# Computed densities of states near the Fermi level for crystals of space group R-3m

For 6 crystals of space group R-3m, the densities of states near the Fermi level were calculated with r2SCAN using VASP, and the results are collected below. Lattice parameters and atomic positions were fixed at the values from a PBE+D3(BJ) relaxation. The mean atomic mass is not a calculated result but follows from the chemical formula.

\begin{tabular}{lrr}
\hline
crystal & mean atomic mass (u) & DOS within 0.2 eV of the Fermi level (states/eV per atom) \\
\hline
Pt2Te3 & 154.6 & 0.26 \\
Hf3Te4 & 149.4 & 0.68 \\
HgBiO2 & 110.4 & 0.53 \\
Ga2Te3 & 104.4 & 0.28 \\
NiTe & 93.1 & 0.63 \\
S & 32.1 & 0.42 \\
\hline
\end{tabular}

Values of density of states near the Fermi level range from 0.26 states/eV per atom for Pt2Te3 to 0.68 states/eV per atom for Hf3Te4. The table shows no clear relation between density of states near the Fermi level and mean atomic mass.